Crystals of space group Fdd2 compared by longitudinal speed of sound and formation energy

For 11 crystals of space group Fdd2, the longitudinal speed of sound and formation energy listed here come from calculations with MACE-MPA-0, carried out in MACE.

<table>
<tr><th>crystal</th><th>longitudinal speed of sound (km/s)</th><th>formation energy (eV/atom)</th></tr>
<tr><td>ZrHfN2</td><td>6.57</td><td>-1.741</td></tr>
<tr><td>WMo3N4</td><td>8.01</td><td>-0.340</td></tr>
<tr><td>Sr3Sb4</td><td>3.07</td><td>-0.810</td></tr>
<tr><td>PdPtSi4</td><td>5.72</td><td>-0.363</td></tr>
<tr><td>Au2Se3</td><td>2.39</td><td>-0.001</td></tr>
<tr><td>HfP2S6</td><td>2.38</td><td>-0.696</td></tr>
<tr><td>NaBiTe2</td><td>2.37</td><td>-0.531</td></tr>
<tr><td>WSiGe</td><td>6.18</td><td>-0.067</td></tr>
<tr><td>TaNbN2</td><td>7.08</td><td>-1.099</td></tr>
<tr><td>ZrP2S6</td><td>2.32</td><td>-0.677</td></tr>
<tr><td>VSiGe</td><td>7.21</td><td>-0.300</td></tr>
</table>

- The highest formation energy in the table belongs to Au2Se3, at -0.001 eV/atom, while ZrHfN2 sits at the other end with -1.741 eV/atom.
- No consistent relation between the longitudinal speed of sound and the formation energy emerges from these values.
- TaNbN2 and VSiGe are almost identical in longitudinal speed of sound, at 7.08 km/s and 7.21 km/s, yet their formation energy differs clearly: -1.099 eV/atom against -0.300 eV/atom.